Below are elastic constant C44, elastic constant C12, elastic constant C33 and volume per atom for 10 crystals of four elements. All numbers come from our own PET-OMat-S calculations in UPET. These calculations do not show whether all of these crystals can be made, and some exist only on paper.

| crystal | structure | C44 (GPa) | C12 (GPa) | C33 (GPa) | volume per atom (Å³) |
|---|---|---|---|---|---|
| Mn2NiPdSb2 | P-62m | 9.6 | 210.20 | 96.74 | 17.51 |
| Nb4V2C3N3 | P3m1 | 107.3 | 192.83 | 431.89 | 10.53 |
| TiCuAgW | P4mm | 64.8 | 178.67 | 197.55 | 15.56 |
| Ti2Ta2NiRu5 | P4mm | 85.2 | 170.72 | 381.83 | 14.79 |
| NbCr4MoC6 | P-6m2 | 245.6 | 155.33 | 754.73 | 9.19 |
| Hf3V2CN4 | R3m | 154.9 | 149.26 | 404.11 | 10.77 |
| TiTaCo9W | P3m1 | 106.5 | 137.75 | 439.60 | 11.67 |
| Mn2CoNi12Pd | I4/mmm | 122.7 | 77.35 | 244.87 | 11.36 |
| CrCdTeSe | R3m | 7.5 | 36.97 | 53.10 | 29.71 |
| Zn2HgTe2Se | P3m1 | 4.0 | 28.92 | 73.81 | 29.87 |

Among these crystals, NbCr4MoC6 shows the highest elastic constant C33 (754.73 GPa), while CrCdTeSe shows the lowest (53.10 GPa). The elastic constant C33 and the volume per atom tend to move in opposite directions: a higher elastic constant C33 usually comes with a smaller volume per atom. Compare TiTaCo9W with Hf3V2CN4: the elastic constant C33 of TiTaCo9W is higher (439.60 GPa against 404.11 GPa), and still its volume per atom is larger, at 11.67 Å³ against 10.77 Å³.